## Calculated band gaps for crystals that contain indium

We calculated band gaps for 9 crystals that contain indium. The runs used PBE+D3 in SIESTA. Results are in the table. Geometry relaxation was done with a different method, LDA, before these calculations. Unlike the other columns, mean atomic mass is not a calculated value. It is set by the formula.

```
crystal     structure  band gap (eV)  mean atomic mass (u)
AlGaIn2Sb4       Pmm2            0.4                101.67
Ba2InSbSe5     Cmc2_1            0.8                100.68
InBSbP           P3m1            0.3                 69.59
In2S3             R-3            0.7                 65.16
GaInO3            R-3            1.9                 46.51
Ga3InO6            R3            2.4                 42.00
AlGa2InO6          R3            2.9                 37.72
Al2GaInO6          R3            3.3                 33.45
Al3InO6            R3            3.9                 29.18
```

Al3InO6 has the largest band gap in the table, at 3.9 eV. InBSbP has the smallest, at 0.3 eV. The trend is negative. Crystals whose mean atomic mass is higher usually show a smaller band gap. Compare AlGaIn2Sb4 and InBSbP. Mean atomic mass: 101.67 u and 69.59 u. Band gap: 0.4 eV and 0.3 eV. So AlGaIn2Sb4 has the higher mean atomic mass but the larger band gap. The 5 crystals that contain oxygen have a mean band gap of 2.9 eV. The others average 0.6 eV.

Whether each of these crystals can actually be made is not shown by these calculations. Some are known only on paper.